Crystals that contain mercury compared by density, volume per atom and effective hole mass

This table covers 10 crystals that contain mercury. Its columns give the density, volume per atom and effective hole mass, computed with r2SCAN using VASP. The mean atomic mass is the exception among the columns. It follows from the formula alone.

| crystal | structure | density (g/cm³) | mean atomic mass (u) | volume per atom (Å³) | hole mass (mₑ) |
|---|---|---|---|---|---|
| MgCdHg2Te4 | Pmm2 | 6.2 | 131 | 35.0 | 0.16 |
| Mg3Hg2Te5 | I-4m2 | 5.4 | 111 | 34.5 | 0.32 |
| Mg2Cd3Hg3Se8 | P222 | 5.9 | 101 | 28.5 | 0.22 |
| Cd3HgSe2S2 | Cm | 5.8 | 95 | 27.3 | 0.28 |
| Cd5HgS6 | Cm | 5.2 | 80 | 25.6 | 0.30 |
| Zn3HgSe2S2 | Pmm2 | 5.7 | 77 | 22.6 | 0.29 |
| HgN2 | C2/m | 5.1 | 76 | 24.9 | 0.46 |
| Zn2HgS3 | R3m | 5.5 | 71 | 21.6 | 0.42 |
| Mg3Zn2Hg3S8 | C2/m | 5.3 | 66 | 20.7 | 0.63 |
| Li4HgP2 | R-3m | 3.6 | 41 | 18.9 | 0.62 |

Now compare the effective hole mass with the density. Crystals whose effective hole mass is larger mostly have a lower density. This is a tendency, not a strict rule. Zn2HgS3 and Cd5HgS6 break the pattern. The effective hole mass of Zn2HgS3 is larger: 0.42 mₑ against 0.30 mₑ. But its density is higher: 5.5 g/cm³ against 5.2 g/cm³. Mg3Zn2Hg3S8 has the largest effective hole mass here, 0.63 mₑ. MgCdHg2Te4 has the smallest, 0.16 mₑ.